# Films that contain oxygen: mean nearest-neighbour distance and ionisation energy

Here we give calculated mean nearest-neighbour distance and ionisation energy for 11 films that contain oxygen. All values come from PBE runs in VASP.

| crystal | crystal structure | film | mean nearest-neighbour distance (Å) | ionisation energy (eV) |
|---|---|---|---|---|
| InCuO2(11-20) | R3m | 7.0 Å | 1.9788 | 4.62 |
| LaLuO3(100) | Pnma | 6.0 Å | 2.1566 | 5.18 |
| Cs2C2SN2O(100) | – | 8 Å, O at the surface | 1.7609 | 5.27 |
| MgZnO2(11-20) | R3m | 6.5 Å | 1.9221 | 5.58 |
| La2ScAlO6(11-20) | R-3 | 5.6 Å | 1.9929 | 5.70 |
| Sr2ZrSnO6(100) | I4/m | 11.6 Å | 2.1446 | 5.95 |
| TiO2(001) | – | 7 Å, O at the surface | 1.9454 | 6.25 |
| Al4SiO8(001) | C2/m | 7.4 Å | 1.7885 | 6.51 |
| Lu2O3(0001) | – | 12 Å, O at the surface | 2.2224 | 6.62 |
| SnO2(100) | – | 7 Å, O at the surface | 2.0501 | 7.99 |
| SiGeO4(110) | C222_1 | 15.2 Å | 1.6528 | 8.25 |

Of all entries, SiGeO4(110) has the highest ionisation energy, at 8.25 eV, and InCuO2(11-20) the lowest, at 4.62 eV. Comparing ionisation energy with mean nearest-neighbour distance across the table reveals no clear pattern.